# Mean nearest-neighbour distance and transverse speed of sound: calculated values for crystals that contain tin

The 13 crystals that contain tin in this table are compared by mean nearest-neighbour distance and transverse speed of sound. The calculations used PBEsol and were run in the unnamed code.

```
crystal     structure  mean nearest-neighbour distance (Å)  transverse speed of sound (km/s)
GeSn3Se8           C2                                 2.47                              1.27
CuSn4            Ccce                                 2.75                              1.52
SiSn5           P-3m1                                 2.71                              2.07
InCu6Sn         P-6m2                                 2.59                              2.19
Sn3PbSe2S2     P4/mmm                                 2.94                              2.20
FeSn        CsCl type                                 2.67                              2.26
Si3SnO8            C2                                 1.65                              2.80
SiGe2Sn          Pmm2                                 2.49                              2.87
Si5Sn2C          Cmm2                                 2.20                              3.29
AlFe2Sn          R-3m                                 2.49                              3.42
Si6GeSn3C2         P3                                 2.05                              3.63
Mg2GeSnN4          Pc                                 1.97                              3.83
Mg2SiSnN4          Pc                                 1.90                              4.24
```

The transverse speed of sound is highest for Mg2SiSnN4 (4.24 km/s) and lowest for GeSn3Se8 (1.27 km/s). Sorted by mean nearest-neighbour distance, the crystals fall roughly into the reverse order by transverse speed of sound. A larger mean nearest-neighbour distance usually comes with a lower transverse speed of sound. Sn3PbSe2S2 and GeSn3Se8 run against this tendency. Although the mean nearest-neighbour distance of Sn3PbSe2S2 is larger, 2.94 Å as against 2.47 Å, its transverse speed of sound (2.20 km/s) is higher than that of GeSn3Se8 (1.27 km/s). With mean nearest-neighbour distances of 2.47 Å and 2.49 Å, GeSn3Se8 and AlFe2Sn are almost equal in mean nearest-neighbour distance. Their transverse speeds of sound, 1.27 km/s and 3.42 km/s, are not.